## Films that contain arsenic: band gap and ionisation energy

The table lists band gap and ionisation energy for 9 films that contain arsenic, calculated with HSE06@PBE in GPAW. The underlying structures come from a prior relaxation with PBEsol.

```
crystal          crystal structure    film  band gap (eV)  ionisation energy (eV)
AgAsO2(001)                     C2  18.9 Å            3.5                    6.08
BaCa2As2(100)               Cmc2_1   6.9 Å            0.9                    3.74
AlGaInAs3(010)                  Cm   4.1 Å            2.3                    5.70
Ga3As2P(100)                 I-4m2   5.9 Å            0.8                    5.46
Ga3AsP2(100)                  Imm2   7.8 Å            1.8                    5.63
Tl3AsSe3(11-20)                R3m  14.7 Å            1.3                    4.95
KMgAs(11-20)                P6_3mc   6.7 Å            1.3                    4.19
AlInAs2(11-20)                 R3m   4.2 Å            2.4                    5.75
Ga5SbAs4(100)                 Imm2   8.2 Å            1.5                    5.20
```

AgAsO2(001) has the largest band gap in the table, 3.5 eV. The smallest band gap, 0.8 eV, belongs to Ga3As2P(100). In most cases, the ionisation energy increases as the band gap does. KMgAs(11-20) departs from this. Its band gap is larger than that of Ga3As2P(100) (1.3 eV against 0.8 eV), yet its ionisation energy is lower (4.19 eV against 5.46 eV).